Minimum direct gap and ionisation energy of films with (001) faces

Below you'll find minimum direct gap and ionisation energy for 15 films with (001) faces. These are calculated values. I used GPAW with PBE0@PBE. Before these runs, the structures were relaxed with a different method, r2SCAN.

```
crystal      crystal structure             film  minimum direct gap (eV)  ionisation energy (eV)
SiO2(001)                 C2/c            3.4 Å                      7.6                    10.1
HfO2(001)                 Pbca           15.2 Å                      6.3                     8.8
CsClO4(001)              F-43m            4.0 Å                      7.9                     8.6
HfSnO4(001)             P2_1/c            5.3 Å                      5.0                     8.5
NaCl(001)            rock salt            8.4 Å                      7.1                     8.1
SiGeO4(001)            P-42_1m           16.8 Å                      3.7                     8.1
TaNO(001)               P2_1/c            5.2 Å                      3.9                     7.5
AgCl(001)            rock salt            5.4 Å                      4.6                     7.3
MgO(001)             rock salt            6.3 Å                      5.8                     6.9
KSbS2(001)                C2/c           14.6 Å                      2.8                     5.5
Ge(001)                diamond  8.5 Å, H-capped                      2.7                     5.4
BaSe(001)            rock salt           13.3 Å                      3.5                     5.2
LiH(001)             rock salt            4.0 Å                      5.5                     5.1
C(001)                    Ia-3  8.9 Å, H-capped                      3.9                     4.4
KHgS(001)                 C2/m            7.1 Å                      2.7                     3.9
```

CsClO4(001) and HfSnO4(001) are close in ionisation energy (8.6 eV, 8.5 eV) but not in minimum direct gap (7.9 eV, 5.0 eV). If you sort by ionisation energy, the minimum direct gap mostly rises along with it. A higher ionisation energy tends to mean a larger minimum direct gap. Compare SiGeO4(001) with LiH(001). SiGeO4(001) has a higher ionisation energy (8.1 eV against 5.1 eV). Its minimum direct gap, though, is smaller: 3.7 eV against 5.5 eV. KSbS2(001) and C(001) are another exception. KSbS2(001) has the higher ionisation energy, 5.5 eV against 4.4 eV. Still, its minimum direct gap is smaller, 2.8 eV against 3.9 eV.